Calculations with rMS-RPBEl in VASP gave the formation energy and mean nearest-neighbour distance listed here for 7 crystals of two elements. The mean atomic mass needed no calculation beyond the formula.

```
crystal    structure  formation energy (eV/atom)  mean atomic mass (u)  mean nearest-neighbour distance (Å)
GeSn3          I-42d                       0.067                107.19                                2.894
Cu2Ag    cubic Laves                       0.065                 78.32                                2.572
WMo2          P4/mmm                      -0.010                125.25                                2.730
IrMo3          Pm-3n                      -0.098                120.02                                2.553
Ta2C           Fd-3m                      -0.458                124.64                                2.176
PdSi            Pnma                      -0.563                 67.25                                2.440
Ta2N           P-31m                      -0.799                125.30                                2.146
```

GeSn3 had the highest formation energy, 0.067 eV/atom, and Ta2N the lowest, -0.799 eV/atom. As a tendency, crystals with a larger mean nearest-neighbour distance also showed a higher formation energy. A counterexample was WMo2 compared with Cu2Ag. Its mean nearest-neighbour distance of 2.730 Å exceeded the 2.572 Å of Cu2Ag, but its formation energy of -0.010 eV/atom was lower than the 0.065 eV/atom of Cu2Ag.